### Ionisation energy and band gap computed for films that contain arsenic

For 7 films that contain arsenic, the table gives the ionisation energy and band gap as calculated in GPAW at the MS2 level. All structures had been relaxed beforehand with PBEsol.

\begin{tabular}{lrrrr}
\hline
crystal & crystal structure & film & ionisation energy (eV) & band gap (eV) \\
\hline
InAs(110) & zinc blende & 8.6 Å & 5.052 & 1.1 \\
GaAs(110) & zinc blende & 22.0 Å & 5.092 & 1.0 \\
GaIn3As2P2(010) & Cm & 6.2 Å & 5.242 & 0.5 \\
GaAlAs2(010) & Cm & 10.1 Å & 5.375 & 1.0 \\
AlGaAsP(010) & Pmc2\_1 & 20.4 Å & 5.419 & 1.3 \\
Ga3AsP2(100) & I-4m2 & 3.9 Å & 5.471 & 2.0 \\
Cd2AsI(11-20) & R3m & 4.5 Å & 5.641 & 2.4 \\
\hline
\end{tabular}

Of all entries, Cd2AsI(11-20) has the largest band gap (2.4 eV) and GaIn3As2P2(010) the smallest band gap (0.5 eV). Crystals with a higher ionisation energy mostly have a larger band gap as well. GaIn3As2P2(010) and InAs(110) go against this tendency. GaIn3As2P2(010) has the higher ionisation energy (5.242 eV against 5.052 eV), yet its band gap is smaller: 0.5 eV against 1.1 eV.